## Calculated density and mean nearest-neighbour distance for crystals that contain oxygen

Using MACE-MPA-0 in MACE, we calculated the density and mean nearest-neighbour distance of 18 crystals that contain oxygen, which the table below summarizes. The column of mean atomic mass is determined by the formula, not by the calculations.

<table>
<tr><th>crystal</th><th>structure</th><th>density (g/cm³)</th><th>mean nearest-neighbour distance (Å)</th><th>mean atomic mass (u)</th></tr>
<tr><td>BeCd2O3</td><td>Imm2</td><td>6.1</td><td>1.86</td><td>47</td></tr>
<tr><td>BiVO4</td><td>P4/nbm</td><td>6.9</td><td>1.89</td><td>54</td></tr>
<tr><td>TiGeO4</td><td>Pnc2</td><td>5.1</td><td>1.89</td><td>31</td></tr>
<tr><td>GeO2</td><td>I4_1/amd</td><td>5.3</td><td>1.89</td><td>35</td></tr>
<tr><td>Li2Ni3SbO8</td><td>R-3m</td><td>5.0</td><td>1.94</td><td>31</td></tr>
<tr><td>ScGaIn2O6</td><td>Cm</td><td>5.5</td><td>1.99</td><td>44</td></tr>
<tr><td>Zr2HfNbO8</td><td>I-42m</td><td>7.0</td><td>2.04</td><td>48</td></tr>
<tr><td>MnBiO3</td><td>P4mm</td><td>8.1</td><td>2.07</td><td>62</td></tr>
<tr><td>CaLa2CrO6</td><td>R-3</td><td>5.7</td><td>2.07</td><td>47</td></tr>
<tr><td>ZrHfTiPb3O9</td><td>P3m1</td><td>8.4</td><td>2.09</td><td>72</td></tr>
<tr><td>YScO3</td><td>R32</td><td>4.5</td><td>2.17</td><td>36</td></tr>
<tr><td>YIn2BiO6</td><td>P-3m1</td><td>6.8</td><td>2.18</td><td>62</td></tr>
<tr><td>LaLu2YO6</td><td>R32</td><td>7.8</td><td>2.20</td><td>67</td></tr>
<tr><td>LaLuO3</td><td>cubic perovskite</td><td>8.0</td><td>2.29</td><td>72</td></tr>
<tr><td>SrCe2PbO6</td><td>R3</td><td>6.7</td><td>2.30</td><td>67</td></tr>
<tr><td>NaCeO2</td><td>I4_1/amd</td><td>5.2</td><td>2.41</td><td>49</td></tr>
<tr><td>Cd2SO</td><td>P4/mmm</td><td>6.7</td><td>2.56</td><td>68</td></tr>
<tr><td>Ba3SrO4</td><td>Pm-3m</td><td>5.6</td><td>2.75</td><td>70</td></tr>
</table>

The mean atomic mass mostly increases together with the density. Zr2HfNbO8 departs from this trend. Its density is higher than that of Ba3SrO4 (7.0 g/cm³ against 5.6 g/cm³), yet its mean atomic mass is lower (48 u against 70 u). Although the atoms of Ba3SrO4 are heavier on average, its volume per atom of 20.870 Å³, compared with 11.452 Å³ for Zr2HfNbO8, gives it the lower density. CaLa2CrO6 and Ba3SrO4 are close in density (5.7 g/cm³ versus 5.6 g/cm³) but differ clearly in mean atomic mass (47 u versus 70 u). ZrHfTiPb3O9 has the highest density in the table, and YScO3 has the lowest density. The mean density is 7.3 g/cm³ among the 3 crystals that contain bismuth and 6.2 g/cm³ among the rest.